Density and band gap for a set of crystals that contain magnesium

The following table presents calculated values of the density and band gap for 15 crystals that contain magnesium. The calculations were performed in VASP 6.6.1 with LDA. The band gaps reported here were obtained with LDA, which usually underestimates them relative to measurement.

| crystal | structure | density (g/cm³) | band gap (eV) |
|---|---|---|---|
| CaMg2N2 | P-3m1 | 3.08 | 2.4 |
| MgGe2O4 | Imma | 4.94 | 1.1 |
| Sr2MgTeO6 | P4/mmm | 5.61 | 0.0 |
| MgMn2S4 | spinel | 3.75 | 0.0 |
| MgV2CdO7 | C2 | 4.22 | 2.4 |
| SrMg2As2 | P-3m1 | 3.98 | 1.2 |
| MgSn2O4 | C2/m | 5.96 | 0.7 |
| MgGa2O4 | spinel | 5.32 | 3.5 |
| Cs2MgSbI | Cc | 4.11 | 1.0 |
| LaYMgO4 | I4mm | 6.13 | 2.6 |
| Mg2Sc2AlGaO8 | Pm | 4.03 | 3.8 |
| LuMg | CsCl type | 6.96 | 0.0 |
| Mg2TiO4 | P4_122 | 3.66 | 3.5 |
| MgCoO2 | Pmmm | 5.46 | 0.0 |
| MgAl | R-3m | 2.29 | 0.0 |

Within this table, the density and the band gap show no clear relation to each other. A similar density, 4.11 g/cm³ for Cs2MgSbI and 4.03 g/cm³ for Mg2Sc2AlGaO8, does not imply a similar band gap: the values are 1.0 eV and 3.8 eV. The highest density in the table belongs to LuMg, at 6.96 g/cm³, while the lowest is that of MgAl, at 2.29 g/cm³.